Point defects in crystals that contain silicon compared by distance to the site's neighbours, maximum gap near the Fermi level and change in volume per atom

Listed below are 12 point defects in crystals that contain silicon together with their distance to the site's neighbours, maximum gap near the Fermi level and change in volume per atom, as calculated in GPAW 26.7.0 at the PBE level.

```
crystal	crystal structure	defect	mean distance to neighbours (Å)	max. gap near the Fermi level (eV)	change in volume (%)
TiSi2GeN4O2	P1	16.7% Cl	2.2992	2.9	4.3
Si6Ge5Sn	Cm	O-doped, cell of 24 atoms	2.5247	0.3	-0.8
Si9Ge5	C2	11.1% Mg	2.6090	0.2	3.6
Si7Ge8Sn	Cm	Sb-doped, cell of 32 atoms	2.6824	0.3	2.4
Si3GeO8	Cmmm	12.5% N	1.8484	1.9	1.5
Si7Ge	P-43m	25% Ga	2.4195	0.4	0.1
BaAlSiH	P3m1	11.1% P, +0.5% biaxial strain in the (0001) plane	2.5416	0.7	-0.2
Ti2Si3C5	P3m1	Ta-doped, cell of 30 atoms	2.0403	0.8	0.8
Si3N4	I-43d	8.33% Al	1.8731	3.9	1.5
Si5Ge	Cmc2_1	P-doped, cell of 36 atoms	2.3799	0.3	-0.4
SiC	I-4m2	12.5% B, +1% biaxial strain in the (001) plane	1.7875	1.0	-2.8
SiO2	C2	N-doped, cell of 24 atoms	1.6882	3.8	1.8
```

The largest distance to the site's neighbours in the table belongs to Sb-doped Si7Ge8Sn, at 2.6824 Å, and the smallest to N-doped SiO2, at 1.6882 Å. As a general trend, a crystal with a larger distance to the site's neighbours tends to have a smaller maximum gap near the Fermi level. The trend does not hold for BaAlSiH with 11.1% P and P-doped Si5Ge. Although the distance to the site's neighbours of BaAlSiH with 11.1% P is larger (2.5416 Å against 2.3799 Å), its maximum gap near the Fermi level of 0.7 eV is larger than the 0.3 eV of P-doped Si5Ge.